The table below lists the calculated elastic constant C44, shear modulus, volume per atom and transverse speed of sound of 16 crystals that contain copper. All values were obtained with PET-OMat-S in UPET 0.3.1.

```
crystal,structure,C44 (GPa),shear modulus (GPa),volume per atom (Å³),transverse speed of sound (km/s)
Mn2NiCu,R3m,76,90.69,11.02,3.2
Al2NiCu4,R3m,47,44.23,12.59,2.5
CuRh2Sn,Heusler,95,65.17,14.98,2.5
ScInCu,P6_3/mmc,35,37.98,18.95,2.4
MgCu2SiSe4,I-42m,34,24.60,22.47,2.3
ZrTiCu,P4/nmm,40,34.12,17.49,2.3
NiCu2Ag,R-3m,39,47.13,13.12,2.3
MgCdCu2O4,P3m1,20,25.42,12.99,2.2
MgCdCu2O4,R3m,17,24.67,12.96,2.2
VCu4O4,I-4,40,23.56,11.66,2.0
InCuSe2,I-42d,29,20.42,25.36,1.9
CuO,wurtzite,15,19.86,11.53,1.9
In4CuAu,P4/mmm,24,22.54,23.25,1.6
Zr2CuPt,P4/mmm,36,26.55,18.10,1.6
GaCuHg2Te4,I-4,24,17.65,32.23,1.6
InCuAu2,P4/mmm,29,19.40,17.48,1.2
```

Broadly speaking, elastic constant C44 and shear modulus increase together in this table. One departure from the rule concerns InCuAu2 and MgCdCu2O4 (R3m). Although InCuAu2 has the higher elastic constant C44 (29 GPa, compared with 17 GPa), its shear modulus of 19.40 GPa is lower than the 24.67 GPa of MgCdCu2O4 (R3m).

Also at odds with the trend are VCu4O4 and ScInCu. The elastic constant C44 of VCu4O4, 40 GPa, is higher than that of ScInCu, 35 GPa, whereas the shear modulus of VCu4O4, 23.56 GPa, is lower than the 37.98 GPa found for ScInCu. The highest elastic constant C44 in the table belongs to CuRh2Sn (95 GPa), the lowest to CuO (15 GPa). A mean elastic constant C44 of 54 GPa is found for the 3 entries that contain nickel, compared with 34 GPa for the rest.

Not every crystal in this list is known to be obtainable, and calculations of this sort cannot decide the question. A few exist only on paper.